This table collects 7 crystals of three elements together with their minimum direct gaps. The values come from calculations with LDA, run in VASP 6.6.1. The crystal structures themselves come from an earlier relaxation with r2SCAN, a separate method. The mean atomic mass is worked out from the formula, not from the calculations.

```json
[
  {"crystal": "Al2SbP (P3m1)", "mean atomic mass (u)": 52, "minimum direct gap (eV)": 0.219},
  {"crystal": "Na2PtC2 (P-3m1)", "mean atomic mass (u)": 53, "minimum direct gap (eV)": 0.298},
  {"crystal": "ScAlN2 (P4/mmm)", "mean atomic mass (u)": 25, "minimum direct gap (eV)": 0.547},
  {"crystal": "Rb2SnBr6 (Fm-3m)", "mean atomic mass (u)": 85, "minimum direct gap (eV)": 1.088},
  {"crystal": "LaSO (Cmce)", "mean atomic mass (u)": 62, "minimum direct gap (eV)": 1.908},
  {"crystal": "LaTa3O9 (Pnma)", "mean atomic mass (u)": 64, "minimum direct gap (eV)": 2.729},
  {"crystal": "NaBrO3 (P2_13)", "mean atomic mass (u)": 30, "minimum direct gap (eV)": 4.501}
]
```

Of all the crystals in the table, NaBrO3 has the largest minimum direct gap, 4.501 eV, and Al2SbP has the smallest, 0.219 eV. In this table, the mean atomic mass and the minimum direct gap are not related in any clear way. We can split the table into two groups: 3 crystals that contain oxygen, with a mean minimum direct gap of 3.046 eV, and the rest, with a mean of 0.538 eV.